We ran SevenNet-l3i5 calculations in SevenNet 0.13.0 on 15 crystals of space group R3 that contain oxygen, and the table shows the resulting Debye temperature and lattice parameter a.

```
crystal     elastic Debye temperature (K)  a (Å)
Sc3AlO6                            694.01  5.237
CaSc2TiO6                          612.53  5.402
ScAlGaInO6                         587.49  5.177
AlGa2InO6                          571.96  5.117
Li2SnTeO6                          567.06  5.202
LiAlSn2O6                          554.87  5.244
Ga3InO6                            507.92  5.192
CoNi3O6                            464.84  4.903
MgZnSn2O6                          451.31  5.351
Lu2AlGaO6                          440.27  5.266
HfTiMn2O6                          426.94  5.314
NaLiTaNbO6                         422.07  5.411
Y3TiO6                             415.40  5.677
GaIn2BiO6                          365.07  5.572
TiAlBi2O6                          328.19  5.524
```

The lattice parameter a ranges from 4.903 Å for CoNi3O6 up to 5.677 Å for Y3TiO6. As a rule of thumb for this table, a larger lattice parameter a goes along with a lower Debye temperature, though not in every case. The tendency does not hold for CaSc2TiO6 and CoNi3O6. Although the lattice parameter a of CaSc2TiO6 is larger (5.402 Å against 4.903 Å), its Debye temperature is higher than that of CoNi3O6 (612.53 K against 464.84 K).

Calculations of this kind do not tell us whether all of these crystals can actually be made, and some of them exist only on paper.